### Calculated volume per atom and elastic constant C11 of crystals of four elements

Listed below are the volume per atom and elastic constant C11 of 16 crystals of four elements, as obtained from calculations at the SevenNet-0 level with SevenNet 0.13.0.

```
crystal,volume per atom (Å³),C11 (GPa)
K2GaCuCl6 (Fm-3m),24.2,9
CaMoSnO6 (P312),13.8,178
HfNiPtSi2 (I-4m2),14.9,195
Na2TaNbO6 (R3),12.4,199
Al4AgRhRu2 (R-3m),14.1,231
La2YAlO6 (R-3),13.4,236
TiTa3Cr2C6 (P3),11.0,236
AlMo4P2C (P-3m1),14.3,254
Sr2InPO6 (Fm-3m),11.9,266
MgTiB2O6 (R-3),9.4,292
HfW2MoN2 (P4mm),12.6,336
LaTiAl2O6 (P4/mmm),10.2,342
CaZrAl2O6 (P4/mmm),10.1,359
HfVW2N2 (P4mm),12.2,394
Zr2HfTi3N6 (P3m1),10.9,414
HfMoCN (I-4m2),11.3,481
```

With an elastic constant C11 of 481 GPa, HfMoCN stands at the top of the set. K2GaCuCl6 stands at the bottom, with 9 GPa. In the majority of cases, the crystals of higher elastic constant C11 are those of smaller volume per atom. HfMoCN and MgTiB2O6 go against this tendency. HfMoCN has the higher elastic constant C11 of the two (481 GPa against 292 GPa). Yet its volume per atom is larger: 11.3 Å³ against 9.4 Å³. The comparison of HfW2MoN2 with TiTa3Cr2C6 gives a further exception. With 336 GPa, the elastic constant C11 of HfW2MoN2 is higher than the 236 GPa of TiTa3Cr2C6, whereas the volume per atom of HfW2MoN2, at 12.6 Å³, is larger than that of TiTa3Cr2C6, at 11.0 Å³. The 4 crystals that contain nitrogen have a mean elastic constant C11 of 406 GPa, compared with 233 GPa for the remaining ones.